## Crystals of space group C2 that contain selenium: lattice parameter c and minimum direct gap

The entries in the table are the lattice parameter c and minimum direct gap of 10 crystals of space group C2 that contain selenium, computed with HSE06 in VASP. The mean atomic mass is simply obtained from the formula, whereas the other values come from the calculations.

| crystal | mean atomic mass (u) | c (Å) | minimum direct gap (eV) |
|---|---|---|---|
| In2Ag2TeSe3 | 101 | 6.29 | 0.96 |
| Zn2Cu4GeSnSe8 | 76 | 8.05 | 1.01 |
| CdCu2GeSe2S2 | 67 | 5.66 | 1.30 |
| ZnCu2GeSe2S2 | 61 | 5.45 | 1.33 |
| AlGa3Ag4Se8 | 81 | 8.52 | 1.62 |
| MgCu2GeSe2S2 | 56 | 5.59 | 1.71 |
| CdAg2SiSe2S2 | 72 | 5.69 | 1.87 |
| Al2Ag2TeSe3 | 79 | 6.17 | 2.18 |
| Cu2GePbSe2S2 | 79 | 6.23 | 2.27 |
| Li2Ga2TeSe3 | 65 | 6.05 | 2.94 |

If the crystals are sorted by minimum direct gap, their mean atomic mass shows no clear pattern. The minimum direct gap ranges from 0.96 eV for In2Ag2TeSe3 to 2.94 eV for Li2Ga2TeSe3.